## Calculated outward shift of the neighbours and defect formation energy of point defects in crystals that contain oxygen

We start with 18 point defects in crystals that contain oxygen. Their outward shift of the neighbours and defect formation energy were calculated with SevenNet-0+D3(BJ) in SevenNet 0.13.0, and the table shows the results.

```
crystal       crystal structure                                                     defect  mean outward shift of neighbours (Å)  defect formation energy (eV)
ZrHfGe2O8                   I-4          Zr-on-Ge antisite (site 2 of 2), cell of 24 atoms                                 0.201                          −4.1
SiGe3N4O2                    P1          Si-on-Ge antisite (site 1 of 3), cell of 30 atoms                                −0.102                          −2.7
YAlO3                       R32                         Y-on-Al antisite, cell of 40 atoms                                 0.213                          −1.5
AlGa2InO6                    Cm          In-on-Ga antisite (6-fold site), cell of 30 atoms                                 0.129                           0.6
Hg2SO4                     P2/c                               Hg vacancy, cell of 27 atoms                                −0.057                           1.7
InGaZnO4                    R3m                        Zn-on-Ga antisite, cell of 28 atoms                                 0.077                           2.1
MgPbO2                     P4mm                                O vacancy, cell of 31 atoms                                 0.341                           3.0
Rb2Hf2O5                 P4/mmm                 Rb vacancy (8-fold site), cell of 35 atoms                                 0.056                           4.0
CaCdSi2O6                  C2/c                               Cd vacancy, cell of 39 atoms                                 0.078                           4.9
MgZnO2                     P3m1                               Zn vacancy, cell of 35 atoms                                 0.229                           5.5
KTaO3          cubic perovskite                                O vacancy, cell of 34 atoms                                 0.192                           5.7
YNbO4                      C2/c                  O vacancy (4-fold site), cell of 23 atoms                                −0.007                           6.2
MgZnAl2Ga2O8               Imm2  O vacancy (next to 2 Al, 1 Ga and 1 Mg), cell of 27 atoms                                −0.071                           7.0
PbTiO3                     P4mm                        Pb-on-Ti antisite, cell of 30 atoms                                 0.144                           7.7
Mg4HfTiO8                P222_1                 Mg vacancy (site 2 of 3), cell of 27 atoms                                 0.190                           8.3
SrHfO3                     Pnma                               Sr vacancy, cell of 39 atoms                                 0.167                           8.6
LiNO3                      R-3c                         N-on-Li antisite, cell of 40 atoms                                 0.056                           9.5
ScInO3                 P6_3/mmc                               Sc vacancy, cell of 29 atoms                                 0.032                          14.0
```

At one end of the range is the O vacancy in MgPbO2, whose outward shift of the neighbours is largest in the table at 0.341 Å, and at the other end is the Si-on-Ge antisite in SiGe3N4O2, whose outward shift of the neighbours is smallest, at −0.102 Å. In this table the defect formation energy and the outward shift of the neighbours show no clear relation to each other. The defect energies in this report are for neutral defects, with atoms exchanged with the pure elements.